# Net spin moments per atom of crystals of space group Cmmm

For 7 crystals of space group Cmmm I calculated net spin moments per atom with PBEsol. The runs were done in VASP, and the results are in the table. Geometries come from an earlier relaxation with PBE. Mean atomic mass comes from the formula alone, not from the calculations.

| crystal | mean atomic mass (u) | net moment per atom (μB) |
|---|---|---|
| MnFe2Co3 | 57.2 | 2.284 |
| CrCdO2 | 49.1 | 0.067 |
| CoNiF4 | 32.3 | 0.167 |
| KLaCrO4 | 42.0 | 0.286 |
| Fe4Co3Ni | 57.4 | 2.126 |
| Al6CoIr5 | 98.5 | 0.048 |
| Fe3Co2Ni | 57.3 | 2.063 |

Net spin moment per atom ranges from 0.048 μB for Al6CoIr5 to 2.284 μB for MnFe2Co3. In this set, net spin moment per atom does not follow mean atomic mass in any clear way. Splitting the table, the 3 crystals that contain iron average 2.158 μB in net spin moment per atom, against 0.142 μB for all others.